For 17 crystals of space group R3m, the densities of states near the Fermi level were calculated with SIESTA 5.4.2 at the PBEsol level and are given in the table. The column of mean atomic mass is derived from the formula of each crystal rather than calculated. Not all of these crystals are necessarily possible to make, and this is not shown by calculations of this kind. Some exist only on paper.

| crystal | mean atomic mass (u) | DOS within 0.2 eV of the Fermi level (states/eV per atom) |
|---|---|---|
| TaZnSb2 | 122.46 | 0.79 |
| ZnCuO2 | 40.23 | 0.66 |
| Y2Ni3SbCl | 73.01 | 0.60 |
| Ni3Sn2IN | 79.20 | 0.47 |
| BaZnGaPt | 116.88 | 0.47 |
| SrZnGaPt | 104.45 | 0.43 |
| In2Pd3PCl | 87.90 | 0.34 |
| Ag3Pd3Sn2 | 110.04 | 0.33 |
| K2Mg3Ga3 | 45.03 | 0.31 |
| ZnCdTeSe | 96.09 | 0.29 |
| Li4Au2SnPb | 93.45 | 0.25 |
| Ge4SnPb4C | 125.00 | 0.21 |
| MgSnSb2 | 96.63 | 0.15 |
| In5As3N2 | 82.69 | 0.15 |
| ZnHgTeS | 106.41 | 0.07 |
| Si2GeSn | 61.88 | 0.06 |
| Ga4InSb3P2 | 82.09 | 0.03 |

No clear relation between the mean atomic mass and the density of states near the Fermi level can be seen in this table. The density of states near the Fermi level is highest for TaZnSb2 (0.79 states/eV per atom) and lowest for Ga4InSb3P2 (0.03 states/eV per atom). The mean atomic mass of SrZnGaPt is 104.45 u and that of ZnHgTeS is 106.41 u, almost equal. Their densities of states near the Fermi level differ clearly, 0.43 states/eV per atom against 0.07 states/eV per atom.